### Computed band gap and lattice parameter b across crystals of space group P2_1/c

For 8 crystals of space group P2_1/c, the band gap and lattice parameter b were calculated in SIESTA 5.4.2 at the WC level and are listed below.

| crystal | band gap (eV) | b (Å) |
|---|---|---|
| Na2ZnS2 | 2.35 | 7.071 |
| Pt2SiGe | 0.00 | 6.049 |
| Co2SiGe | 0.00 | 5.947 |
| Ni2SiGe | 0.00 | 5.696 |
| FeAsS | 0.79 | 5.626 |
| Sr2ZnWO6 | 3.04 | 5.603 |
| ZrO2 | 3.49 | 5.229 |
| HfO2 | 3.91 | 5.172 |

Band gap and lattice parameter b tend to move in opposite directions here, with some exceptions. One exception: Na2ZnS2 has the larger band gap (2.35 eV against 0.00 eV for Ni2SiGe), yet its lattice parameter b (7.071 Å) is larger than that of Ni2SiGe (5.696 Å). Splitting the table, the 3 crystals that contain oxygen average 3.48 eV in band gap, while the remaining ones average 0.63 eV.